The table below gathers 8 crystals of three elements and gives their effective electron mass, volume per atom and band gap, all calculated with PBE in VASP.

```
crystal   structure  electron mass (mₑ)  volume per atom (Å³)  band gap (eV)
ZnBe5O6          Cm               0.580                  7.82            4.1
YAl3O6         C2/m               0.394                 11.68            4.4
Sc5In2N7       C2/m               0.406                 11.98            0.7
SnTe2O6        Pa-3               0.496                 17.97            3.2
ZrHfS4       I4_1/a               0.337                 20.90            1.1
Mg2AsBr        R-3m               0.283                 23.34            0.7
Mg6Se5S          Cm               0.203                 26.21            2.6
Cd4HgS5         R3m               0.077                 26.28            0.5
```

Of all the crystals listed, YAl3O6 has the largest band gap, namely 4.4 eV, and Cd4HgS5 the smallest, namely 0.5 eV. As a rule, crystals with a larger volume per atom here have a smaller band gap, though the pattern is not without exceptions. Mg6Se5S and Sc5In2N7 go against the tendency: Mg6Se5S has the larger volume per atom of the two (26.21 Å³ against 11.98 Å³), while its band gap is larger (2.6 eV against 0.7 eV). With a volume per atom of 26.21 Å³ for Mg6Se5S and 26.28 Å³ for Cd4HgS5, the two crystals are nearly matched, but their band gap is not, at 2.6 eV and 0.5 eV. Band gaps from PBE generally fall below the measured gaps.